The maximum shift of a host atom and outward shift of the neighbours in this table belong to 7 point defects in crystals that contain silicon and result from calculations with r2SCAN in VASP.

```
crystal     crystal structure                                     defect  max. shift of a host atom (Å)  mean outward shift of neighbours (Å)
SiGeO4                     Pc  O vacancy (site 4 of 4), cell of 23 atoms                          0.517                                 −0.27
Li2SiO3                Cmc2_1        Li-on-Si antisite, cell of 36 atoms                          0.398                                  0.14
NaAlSi                 P4/nmm        Na-on-Al antisite, cell of 24 atoms                          0.168                                  0.15
Mg2Si            antifluorite        Mg-on-Si antisite, cell of 48 atoms                          0.091                                  0.09
Zr2TiPtSi4                 Pm        Zr-on-Ti antisite, cell of 32 atoms                          0.084                                  0.05
Si3As4                  P-43m        Si-on-As antisite, cell of 56 atoms                          0.074                                 −0.04
W3MoSi8                  Cmmm  W vacancy (site 1 of 2), cell of 23 atoms                          0.054                                 −0.04
```

The outward shift of the neighbours is largest for the Na-on-Al antisite in NaAlSi, at 0.15 Å, and smallest for the O vacancy in SiGeO4, at −0.27 Å. If you sort by maximum shift of a host atom, the outward shifts of the neighbours come out with no clear pattern.